# Debye temperature, elastic constant C33 and volume per atom for a set of crystals that contain indium

Listed below are the calculated Debye temperature, elastic constant C33 and volume per atom of 9 crystals that contain indium. The calculations were done with MACE-MPA-0 in MACE 0.3.16.

| crystal | structure | elastic Debye temperature (K) | C33 (GPa) | volume per atom (Å³) |
|---|---|---|---|---|
| InBi | wurtzite | 131 | 52.61 | 39.3 |
| InPbS2 | P4/mmm | 205 | 106.88 | 25.2 |
| In2Au2Sn | P-3m1 | 96 | 48.55 | 24.7 |
| In2CS | P3m1 | 222 | 75.57 | 21.0 |
| In2PN | P-4m2 | 266 | 91.89 | 20.5 |
| AlIn3N4 | P3m1 | 424 | 255.25 | 14.7 |
| InCo4Bi | P-6m2 | 238 | 244.53 | 14.5 |
| AlGa3In4N8 | P3m1 | 441 | 258.70 | 13.8 |
| AlInO3 | R3c | 590 | 231.52 | 10.6 |

Of all entries, InBi shows the largest volume per atom, at 39.3 Å³, while AlInO3 shows the smallest volume per atom, at 10.6 Å³. In most cases, a larger volume per atom goes together with a lower Debye temperature. The trend does not hold for InBi and In2Au2Sn. Although InBi has the larger volume per atom of the two (39.3 Å³ against 24.7 Å³), its Debye temperature is higher than that of In2Au2Sn (131 K against 96 K). For the 3 crystals that contain aluminium, the mean volume per atom comes to 13.0 Å³. The other crystals give a mean of 24.2 Å³.